Layer spacing and mean nearest-neighbour distance of sheets that contain boron

I ran rev-vdW-DF2 calculations in VASP for 8 sheets that contain boron. The table gives their layer spacing and mean nearest-neighbour distance.

```
crystal                           form  layer spacing (Å)  mean nearest-neighbour distance (Å)
BP        turned 180°, B over a hollow               3.83                                1.852
AlB5N6                        2 layers               6.44                                1.489
BN                            5 layers               3.27                                1.449
BAs                           4 layers               3.69                                1.956
BSb      turned 180°, Sb over a hollow               2.61                                2.023
B2AsN                         2 layers               4.48                                1.597
B2O3                          2 layers               3.08                                1.374
AlBCO                         3 layers               5.63                                1.712
```

The layer spacing ranges from 2.61 Å for BSb to 6.44 Å for AlB5N6. In this set, the layer spacing doesn't follow the mean nearest-neighbour distance in any clear direction.